**Table: volume per atom, density and maximum zone-centre phonon frequency without LO shift of crystals that contain iodine**

Below are volume per atom, density and maximum zone-centre phonon frequency without LO shift of 11 crystals that contain iodine. All values come from MACE-MPA-0+D3(BJ) calculations run in MACE 0.3.16.

```json
[
  {"crystal": "Ba2SI2 (Ibam)", "volume per atom (Å³)": 43.5, "density (g/cm³)": 4.3, "max. phonon at Γ, no LO shift (cm⁻¹)": 254.3},
  {"crystal": "BaIBr (half-Heusler)", "volume per atom (Å³)": 42.3, "density (g/cm³)": 4.5, "max. phonon at Γ, no LO shift (cm⁻¹)": 89.3},
  {"crystal": "BiSbI6 (P312)", "volume per atom (Å³)": 41.6, "density (g/cm³)": 5.4, "max. phonon at Γ, no LO shift (cm⁻¹)": 160.8},
  {"crystal": "CuSbI4 (P2/m)", "volume per atom (Å³)": 34.2, "density (g/cm³)": 5.6, "max. phonon at Γ, no LO shift (cm⁻¹)": 169.1},
  {"crystal": "AgBiSbI (R3m)", "volume per atom (Å³)": 31.2, "density (g/cm³)": 7.5, "max. phonon at Γ, no LO shift (cm⁻¹)": 127.0},
  {"crystal": "AgBiAsI (R3m)", "volume per atom (Å³)": 27.8, "density (g/cm³)": 7.8, "max. phonon at Γ, no LO shift (cm⁻¹)": 149.9},
  {"crystal": "NbI2O (C2)", "volume per atom (Å³)": 27.6, "density (g/cm³)": 5.5, "max. phonon at Γ, no LO shift (cm⁻¹)": 430.6},
  {"crystal": "Au2ICl (P4mm)", "volume per atom (Å³)": 25.2, "density (g/cm³)": 9.2, "max. phonon at Γ, no LO shift (cm⁻¹)": 165.1},
  {"crystal": "Sb2IBrO2 (P4mm)", "volume per atom (Å³)": 21.5, "density (g/cm³)": 6.2, "max. phonon at Γ, no LO shift (cm⁻¹)": 433.4},
  {"crystal": "In2IBrO2 (P4mm)", "volume per atom (Å³)": 20.7, "density (g/cm³)": 6.3, "max. phonon at Γ, no LO shift (cm⁻¹)": 522.4},
  {"crystal": "HfIN (R-3m)", "volume per atom (Å³)": 20.5, "density (g/cm³)": 8.6, "max. phonon at Γ, no LO shift (cm⁻¹)": 561.8}
]
```

The volume per atom tends to fall as the density rises, with some exceptions. The comparison between AgBiAsI and Sb2IBrO2 breaks the pattern. The density is 7.8 g/cm³ for AgBiAsI and 6.2 g/cm³ for Sb2IBrO2, but the volume per atom of AgBiAsI, 27.8 Å³, is larger than the 21.5 Å³ found for Sb2IBrO2. The higher density of AgBiAsI comes entirely from heavier atoms (130 u on average, against 80 u for Sb2IBrO2). Its volume per atom is larger, which works the other way but not by enough. The volume per atom ranges from 20.5 Å³ for HfIN to 43.5 Å³ for Ba2SI2. Of the entries, 3 contain oxygen. Their volume per atom averages 23.3 Å³, that of the others 33.3 Å³.